Here you will find calculated values of the minimum direct gaps for 10 crystals that contain oxygen. The calculations were done with r2SCAN in GPAW 26.7.0. The geometries were not relaxed with the method used for the values here, but with PBE. The column with the mean atomic mass is derived from the formula of each crystal rather than calculated.

| crystal | structure | minimum direct gap (eV) | mean atomic mass (u) |
|---|---|---|---|
| SnO2 | rutile | 1.344 | 50.24 |
| HfTiPb2O6 | P4mm | 2.483 | 73.68 |
| Bi2SeO2 | I4/mmm | 1.690 | 105.79 |
| LaYO3 | P3m1 | 4.890 | 55.16 |
| NaHO | Cmcm | 3.450 | 13.33 |
| LaAl2BiO6 | P4/mmm | 3.583 | 49.78 |
| K3Cr2CuO8 | P-3m1 | 1.199 | 29.49 |
| ZrSiO4 | P6_3mc | 5.455 | 30.55 |
| BaZrSi3O9 | P-6c2 | 5.304 | 32.63 |
| SrTi2PbO6 | I4mm | 2.502 | 48.65 |

The largest minimum direct gap in the table belongs to ZrSiO4, at 5.455 eV. The smallest belongs to K3Cr2CuO8, at 1.199 eV. The mean atomic mass does not follow the minimum direct gap in any clear way here.